Calculated mean nearest-neighbour distance, layer spacing and work function of sheets that contain niobium

For 6 sheets that contain niobium, the mean nearest-neighbour distance, layer spacing and work function given here were calculated with rev-vdW-DF2, using CP2K.

| crystal | form | mean nearest-neighbour distance (Å) | layer spacing (Å) | work function (eV) |
|---|---|---|---|---|
| Nb3MoS8 | 2 layers | 2.461 | 6.0505 | 6.248 |
| HfNbS4 | 4 layers | 2.503 | 5.8291 | 5.699 |
| NbWS4 | 2 layers | 2.427 | 6.0398 | 6.106 |
| TaNbSe2S2 | 2 layers | 2.512 | 6.2992 | 5.971 |
| NbS2 | 2 layers | 2.480 | 6.0668 | 6.299 |
| NbSe2 | turned 180°, Se over a hollow | 2.624 | 6.3759 | 5.773 |

In general, the mean nearest-neighbour distance tends to be larger where the layer spacing is larger, though not in every case. Nb3MoS8 goes against this trend. Its layer spacing is larger than that of HfNbS4, 6.0505 Å against 5.8291 Å. Yet its mean nearest-neighbour distance is smaller, 2.461 Å against 2.503 Å. Of all entries, NbWS4 has the smallest mean nearest-neighbour distance at 2.427 Å, and NbSe2 the largest at 2.624 Å.